# Computed mean nearest-neighbour distance and maximum atomic spin moment for a set of films with (110) faces that contain cobalt

In what follows, 11 films with (110) faces that contain cobalt are compared by their mean nearest-neighbour distance and maximum atomic spin moment, all calculated with PBE in VASP.

```
crystal          crystal structure                    film  mean nearest-neighbour distance (Å)  max. spin moment of an atom (μB)
Fe2CoNiB2(110)                Fmm2                   7.2 Å                                2.035                              2.75
CoNiSi(110)           half-Heusler                   3.8 Å                                2.304                              1.17
TiCoMo2Si2(110)                  –  8 Å, Ti at the surface                                2.383                              0.26
Fe3Co2Ni(110)               P4/mmm                   6.1 Å                                2.408                              2.95
Co(110)                        fcc                  11.2 Å                                2.414                              1.83
Fe3Co2Pt(110)               P4/mmm                   3.9 Å                                2.420                              3.00
TaCoSb(110)           half-Heusler                   4.2 Å                                2.425                              0.39
FeCoNi2(110)                  Pmm2                   8.1 Å                                2.440                              2.87
TiAlCo2(110)                P4/mmm                   8.3 Å                                2.460                              0.00
CoRh(110)                   P4/mmm                   7.5 Å                                2.462                              1.86
MnFeCoPt(110)                 P4mm                   6.1 Å                                2.483                              3.85
```

Of the crystals listed, MnFeCoPt(110) has the largest maximum atomic spin moment, 3.85 μB, and TiAlCo2(110) the smallest, 0.00 μB. In this table the maximum atomic spin moment and the mean nearest-neighbour distance show no clear relation. Among the 5 crystals that contain iron, the mean maximum atomic spin moment is 3.08 μB, compared with 0.92 μB for the remaining ones.